Results for crystals that contain zinc: band gaps

Below are calculated values for 13 crystals that contain zinc. The table gives the band gaps, computed with PBEsol+D3(BJ) in GPAW. The structures used here were relaxed with PBEsol before these calculations were made. Unlike the other columns, the mean atomic mass was not calculated. It is taken from the formula. Measured band gaps are usually larger than those calculated with PBEsol+D3(BJ).

| crystal | structure | mean atomic mass (u) | band gap (eV) |
|---|---|---|---|
| Zn2HgSe3 | Imm2 | 94.71 | 0.330 |
| Zn3SbP | Pmm2 | 69.77 | 0.000 |
| ZnBeSe2 | P-4m2 | 58.08 | 2.377 |
| ZnBe3Se4 | P-43m | 51.04 | 2.727 |
| MgZn2CdO4 | Pm | 41.43 | 0.680 |
| ZnO | rock salt | 40.69 | 0.809 |
| ZnGeO3 | R-3 | 37.20 | 2.272 |
| KLiZnS2 | I-4m2 | 35.11 | 2.500 |
| MgZn3F8 | Immm | 31.04 | 3.953 |
| MgZnO2 | R-3m | 30.42 | 2.576 |
| ZnSiO3 | Cm | 28.29 | 1.030 |
| MgZnF4 | I4_1md | 27.61 | 4.561 |
| Mg3ZnF8 | Immm | 24.19 | 5.402 |

At the top of the range in band gap is Mg3ZnF8, with 5.402 eV. At the bottom is Zn3SbP, with 0.000 eV. Crystals with a higher mean atomic mass mostly have a smaller band gap. ZnBe3Se4 and ZnSiO3 break the tendency. With 51.04 u, ZnBe3Se4 has a higher mean atomic mass than ZnSiO3, which has 28.29 u. Yet the band gap of ZnBe3Se4, 2.727 eV, is larger than that of ZnSiO3, 1.030 eV. The mean band gap is 4.639 eV for the 3 crystals that contain fluorine, and 1.530 eV for the others.